**Computed density of states near the Fermi level and Fermi velocity of selected crystals of space group P3m1**

The table lists the density of states near the Fermi level and Fermi velocity of 9 crystals of space group P3m1, calculated with RPBE in SIESTA. The calculations used crystal structures relaxed with PBEsol. The mean atomic mass depends only on the formula and is therefore not a calculated result.

```
crystal  DOS within 0.2 eV of the Fermi level (states/eV per atom)  mean atomic mass (u)  mean Fermi velocity (×10⁵ m/s)
TaMoCN                                                        0.26                 75.73                             3.7
TaMoAsC                                                       0.38                 90.96                             3.1
AlRhIr                                                        0.85                107.37                             3.4
MnSnBiN                                                       0.52                 99.16                             4.0
TiMoC                                                         0.62                 51.94                             2.1
TaMoCS                                                        0.43                 80.24                             5.2
TaMoCO                                                        0.52                 76.23                             3.8
AlRhRu                                                        0.69                 76.99                             3.8
TiMoN                                                         0.40                 52.61                             4.9
```

The Fermi velocity ranges from 2.1 ×10⁵ m/s for TiMoC to 5.2 ×10⁵ m/s for TaMoCS. No clear relation between the density of states near the Fermi level and the Fermi velocity can be seen in this table.